The table below lists the density of states near the Fermi level, density and mean nearest-neighbour distance of 14 crystals that contain cobalt, all calculated with rSCAN in GPAW 26.7.0.

| crystal | structure | DOS within 0.2 eV of the Fermi level (states/eV per atom) | density (g/cm³) | mean nearest-neighbour distance (Å) |
|---|---|---|---|---|
| CoSi | zinc blende | 0.465 | 4.462 | 2.1909 |
| ZrCo2 | cubic Laves | 1.207 | 8.685 | 2.5569 |
| ZrGa5Co | P4/mmm | 0.338 | 7.488 | 2.5466 |
| AlCo2Si2 | P-3m1 | 0.287 | 5.519 | 2.2745 |
| CoSi | rock salt | 0.664 | 5.802 | 2.3178 |
| CoSi2 | fluorite | 0.323 | 5.065 | 2.3055 |
| CoSi | CsCl type | 0.359 | 6.783 | 2.4007 |
| Co3Ni | I4/mmm | 0.749 | 9.133 | 2.4673 |
| ZnAlCo | half-Heusler | 0.533 | 5.763 | 2.4191 |
| AlCo2Ge2 | P-3m1 | 0.374 | 7.277 | 2.3725 |
| CoSi | P6_3/mmc | 0.831 | 4.945 | 2.2307 |
| CoPdGe2 | Pmn2_1 | 0.339 | 8.934 | 2.3840 |
| AlGa2Co2 | P-3m1 | 0.774 | 7.069 | 2.4047 |
| LuGa5Co | P4/mmm | 0.253 | 8.467 | 2.5709 |

The mean nearest-neighbour distance is largest for LuGa5Co, at 2.5709 Å, and smallest for CoSi (zinc blende), at 2.1909 Å. If we compare two crystals, the one with the higher density will in most cases also have the larger mean nearest-neighbour distance. AlCo2Ge2 and ZnAlCo go against this. Although AlCo2Ge2 has the higher density of the two (7.277 g/cm³ and 5.763 g/cm³), its mean nearest-neighbour distance of 2.3725 Å is smaller than the 2.4191 Å of ZnAlCo. Compare also Co3Ni with LuGa5Co: with 9.133 g/cm³ against 8.467 g/cm³, the density of Co3Ni is higher, and still the mean nearest-neighbour distance of Co3Ni is smaller, at 2.4673 Å against 2.5709 Å for LuGa5Co.